Table of band gap, elastic constant C13, elastic constant C12 and maximum zone-centre phonon frequency without LO shift for crystals of three elements

Calculated values of band gap, elastic constant C13, elastic constant C12 and maximum zone-centre phonon frequency without LO shift are given below for 9 crystals of three elements. All were obtained with PBE in CP2K 2026.2.

<table>
<tr><th>crystal</th><th>structure</th><th>band gap (eV)</th><th>C13 (GPa)</th><th>C12 (GPa)</th><th>max. phonon at Γ, no LO shift (cm⁻¹)</th></tr>
<tr><td>TiSiC2</td><td>R3m</td><td>1.3</td><td>93.4</td><td>102.0</td><td>742</td></tr>
<tr><td>GePb2C</td><td>R3m</td><td>0.0</td><td>29.7</td><td>34.6</td><td>423</td></tr>
<tr><td>LiAg3O2</td><td>R-3m</td><td>0.8</td><td>58.9</td><td>60.0</td><td>751</td></tr>
<tr><td>ZrTaC2</td><td>P4/mmm</td><td>0.0</td><td>115.2</td><td>177.0</td><td>631</td></tr>
<tr><td>WSnTe8</td><td>P422</td><td>0.0</td><td>0.8</td><td>12.5</td><td>161</td></tr>
<tr><td>Hf2PC</td><td>P-3m1</td><td>0.0</td><td>105.0</td><td>110.5</td><td>533</td></tr>
<tr><td>GaIn2Sb3</td><td>P3m1</td><td>0.0</td><td>21.2</td><td>24.5</td><td>209</td></tr>
<tr><td>HgPbS2</td><td>R-3m</td><td>0.2</td><td>45.6</td><td>60.6</td><td>220</td></tr>
<tr><td>Sn2PbC3</td><td>P3m1</td><td>0.4</td><td>35.3</td><td>52.2</td><td>601</td></tr>
</table>

At the ends of the range of the elastic constant C12 stand ZrTaC2 (177.0 GPa) and WSnTe8 (12.5 GPa). A higher elastic constant C13 mostly goes with a higher elastic constant C12. An exception is seen for LiAg3O2 and HgPbS2: LiAg3O2 has the higher elastic constant C13 of the two (58.9 GPa against 45.6 GPa), yet its elastic constant C12 is lower (60.0 GPa against 60.6 GPa). A mean elastic constant C12 of 95.3 GPa is obtained for the 5 crystals that contain carbon, compared with 39.4 GPa for the rest.